## Formation energy and mean nearest-neighbour distance of crystals that contain platinum

This entry gives formation energy and mean nearest-neighbour distance for 14 crystals that contain platinum. The values come from LDA calculations in Quantum ESPRESSO 7.5.

| crystal | formation energy (eV/atom) | mean nearest-neighbour distance (Å) |
|---|---|---|
| LaPtSb (half-Heusler) | -1.144 | 2.91 |
| PtPb4 (Ccce) | -0.133 | 2.84 |
| Au3PtIr2 (P4mm) | 0.076 | 2.71 |
| Al3Pt5 (Cmmm) | -0.928 | 2.58 |
| CuPt (P3m1) | -0.094 | 2.55 |
| Al4Pt (Ccce) | -0.393 | 2.51 |
| TiPtSi (half-Heusler) | -1.002 | 2.51 |
| ZnPt5Si (P4/mmm) | -0.481 | 2.51 |
| Pt2Se3S (P3m1) | -0.445 | 2.46 |
| PtIrGe2 (Pmn2_1) | -0.467 | 2.45 |
| Pt2SiGe (Pmn2_1) | -0.621 | 2.44 |
| Ni6Pt (C2/m) | 0.000 | 2.42 |
| Mn3Pt (P6_3/mmc) | -0.250 | 2.38 |
| Ca2TiPtO6 (I4/m) | -2.725 | 2.01 |

Mean nearest-neighbour distance ranges from 2.01 Å for Ca2TiPtO6 to 2.91 Å for LaPtSb. No clear trend connects mean nearest-neighbour distance with formation energy for these crystals.